Table of mean nearest-neighbour distance and density for crystals of three elements

The mean nearest-neighbour distance and density in this table belong to 16 crystals of three elements and result from calculations with SevenNet-0 in SevenNet. Unlike the other columns, the mean atomic mass comes from the chemical formula, not from a calculation.

| crystal | mean nearest-neighbour distance (Å) | mean atomic mass (u) | density (g/cm³) |
|---|---|---|---|
| Al3BN4 (P3m1) | 1.77 | 18.47 | 3.22 |
| VCrO4 (I4_1md) | 1.88 | 27.82 | 4.46 |
| NbAlO4 (P-4m2) | 1.93 | 30.65 | 5.06 |
| Al5In3O12 (P1) | 1.93 | 33.57 | 5.67 |
| Mg2RuO4 (Cmce) | 1.97 | 30.53 | 4.42 |
| CdPtF6 (R-3m) | 2.02 | 52.68 | 5.12 |
| RbNb2O5 (Cmmm) | 2.14 | 43.91 | 5.45 |
| CoCu5S8 (R-3m) | 2.26 | 45.22 | 4.58 |
| In3BAs4 (P-43m) | 2.33 | 81.87 | 5.44 |
| TiVP2 (Imm2) | 2.43 | 40.19 | 4.63 |
| HfMnGe (P-62m) | 2.58 | 102.02 | 10.55 |
| TaTeS (F-43m) | 2.59 | 113.54 | 7.60 |
| HfNiPb (half-Heusler) | 2.68 | 148.13 | 12.38 |
| CuPd2Sn (Heusler) | 2.74 | 98.77 | 10.37 |
| Sb2TeS2 (I4/mmm) | 2.86 | 87.05 | 5.71 |
| Cs6Cl4O (R-3c) | 3.13 | 86.84 | 3.51 |

The mean nearest-neighbour distance ranges from 1.77 Å for Al3BN4 up to 3.13 Å for Cs6Cl4O. As the mean atomic mass rises, the mean nearest-neighbour distance tends to rise too. The tendency breaks for TaTeS and Cs6Cl4O. With 113.54 u against 86.84 u, the mean atomic mass of TaTeS is higher, yet its mean nearest-neighbour distance (2.59 Å) is smaller than that of Cs6Cl4O (3.13 Å).